Calculated maximum gap near the Fermi level and defect formation energy for oxygen interstitials

Here are maximum gap near the Fermi level and defect formation energy for 14 oxygen interstitials. Every value was calculated with PBEsol, using VASP.

```
crystal	crystal structure	defect	max. gap near the Fermi level (eV)	defect formation energy (eV)
Zn3CdSn2O8	Pm	O interstitial, cell of 29 atoms	0.654	1.4
SrAu2O4	I4_1/a	O interstitial, cell of 29 atoms	1.614	1.4
Mg2SiSnO6	R3	O interstitial, cell of 41 atoms	2.928	2.2
K2MoO4	spinel	O interstitial, cell of 29 atoms	3.091	0.9
AlGaIn2O6	P-6m2	O interstitial, cell of 31 atoms	2.053	1.7
SiO2	P4_12_12	O interstitial, cell of 25 atoms	4.468	1.8
AlN	wurtzite	O interstitial, cell of 37 atoms	3.799	1.2
Si5Ge	Cm	O interstitial, cell of 37 atoms	0.322	-3.2
LiAlO2	P4_12_12	O interstitial, cell of 33 atoms	3.841	1.5
NaAuO2	Cmcm	O interstitial, cell of 33 atoms	1.168	0.7
ZnHgS2	R3m	O interstitial, cell of 29 atoms	0.451	-0.3
MgGeN2	P3m1	O interstitial, +2% biaxial strain in the (0001) plane, cell of 37 atoms	0.250	-0.5
ScFeBi2O6	R3	O interstitial, cell of 31 atoms	0.470	1.2
K3I2Cl	C2/m	O interstitial, +2.4% biaxial strain in the (11-20) plane, cell of 25 atoms	2.190	0.4
```

For the O interstitial in MgGeN2 the maximum gap near the Fermi level is 0.250 eV, the smallest in the set, whereas the O interstitial in SiO2 reaches 4.468 eV, the largest. By and large, the maximum gap near the Fermi level is larger for crystals whose defect formation energy is higher. An exception shows up with the O interstitial in Zn3CdSn2O8, whose defect formation energy of 1.4 eV is higher than that of the O interstitial in K3I2Cl (0.4 eV). Its maximum gap near the Fermi level, 0.654 eV, is nonetheless smaller than the 2.190 eV of the O interstitial in K3I2Cl. Mean maximum gap near the Fermi level: 3.231 eV for the 3 crystals that contain aluminium, 1.601 eV for all the others. Energies refer to neutral defects, with atoms exchanged with the pure elements.